The table below gives the shear modulus and mean nearest-neighbour distance of 12 crystals of the CsCl type, as calculated with optB88-vdW in VASP.

```json
[
  {"crystal": "AlCo", "shear modulus (GPa)": 106.74, "mean nearest-neighbour distance (Å)": 2.463},
  {"crystal": "AlRh", "shear modulus (GPa)": 86.63, "mean nearest-neighbour distance (Å)": 2.599},
  {"crystal": "TaMo", "shear modulus (GPa)": 82.64, "mean nearest-neighbour distance (Å)": 2.796},
  {"crystal": "NbMo", "shear modulus (GPa)": 80.70, "mean nearest-neighbour distance (Å)": 2.794},
  {"crystal": "MnRh", "shear modulus (GPa)": 80.33, "mean nearest-neighbour distance (Å)": 2.619},
  {"crystal": "FeRh", "shear modulus (GPa)": 72.88, "mean nearest-neighbour distance (Å)": 2.598},
  {"crystal": "AlNi", "shear modulus (GPa)": 67.82, "mean nearest-neighbour distance (Å)": 2.501},
  {"crystal": "ScCu", "shear modulus (GPa)": 39.37, "mean nearest-neighbour distance (Å)": 2.806},
  {"crystal": "ScAl", "shear modulus (GPa)": 38.29, "mean nearest-neighbour distance (Å)": 2.919},
  {"crystal": "ScCd", "shear modulus (GPa)": 33.42, "mean nearest-neighbour distance (Å)": 3.047},
  {"crystal": "MgAu", "shear modulus (GPa)": 31.02, "mean nearest-neighbour distance (Å)": 2.850},
  {"crystal": "MgAg", "shear modulus (GPa)": 28.30, "mean nearest-neighbour distance (Å)": 2.868}
]
```

The largest mean nearest-neighbour distance in the table belongs to ScCd (3.047 Å). The smallest is that of AlCo (2.463 Å). A tendency is apparent: the shear modulus is mostly lower in those crystals where the mean nearest-neighbour distance is larger. An exception is found in TaMo and AlNi. The mean nearest-neighbour distance of TaMo is larger (2.796 Å against 2.501 Å), but its shear modulus, at 82.64 GPa, is higher than that of AlNi, at 67.82 GPa. A similar mean nearest-neighbour distance, 2.794 Å for NbMo and 2.806 Å for ScCu, is accompanied here by a distinct difference in shear modulus, 80.70 GPa as compared with 39.37 GPa.